Distance to the site's neighbours and change in volume per atom of point defects in crystals that contain nitrogen

This table holds 19 point defects in crystals that contain nitrogen. Each row gives the distance to the site's neighbours and change in volume per atom, calculated with PET-OMat-S in UPET.

| crystal | crystal structure | defect | mean distance to neighbours (Å) | change in volume (%) |
|---|---|---|---|---|
| Ti5NbC3N3 | Cm | 16.7% Se | 2.46 | 6.418 |
| Mg2SiSnN4 | I-4 | S-doped, cell of 32 atoms | 2.20 | 3.550 |
| AlGa7N8 | Cm | P-doped, cell of 48 atoms | 2.22 | 2.652 |
| AlN | rock salt | C-doped, cell of 32 atoms | 2.04 | 2.373 |
| GaInN2 | P3m1 | 25% C, +2.4% biaxial strain in the (0001) plane | 2.09 | 2.322 |
| B7P3N4 | R3m | 25% C | 1.68 | 1.501 |
| Sc2AlN3 | Cmcm | Zn-doped, cell of 24 atoms | 2.29 | 1.429 |
| Si2GeN4 | spinel | C-doped, cell of 28 atoms | 1.90 | 1.059 |
| ScIn5N6 | R3 | C-doped, cell of 24 atoms | 2.18 | 0.768 |
| Ti2NbN3 | Pmmm | 8.33% C | 2.12 | 0.524 |
| MgSnN2 | P3m1 | 5.56% O | 2.22 | 0.508 |
| Ti6CN5 | Cmmm | Mo-doped, cell of 24 atoms | 2.18 | 0.348 |
| Nb3MoN4 | P-6m2 | 6.25% C | 2.21 | 0.175 |
| Cu4SnN4 | P-43m | 6.25% C | 2.04 | 0.162 |
| Zr2TiN3 | P-3m1 | W-doped, cell of 24 atoms | 2.21 | 0.114 |
| Al3Ga3AsN5 | Cm | 16.7% Zn | 2.05 | -0.015 |
| In3As2N | P3m1 | 25% S | 2.66 | -0.483 |
| MoN | P6_3mc | Fe-doped, cell of 32 atoms | 2.18 | -0.673 |
| Ga2InN3 | Cmc2_1 | Al-doped, cell of 24 atoms | 1.95 | -3.273 |

The distance to the site's neighbours neither rises nor falls in any clear way with the change in volume per atom here.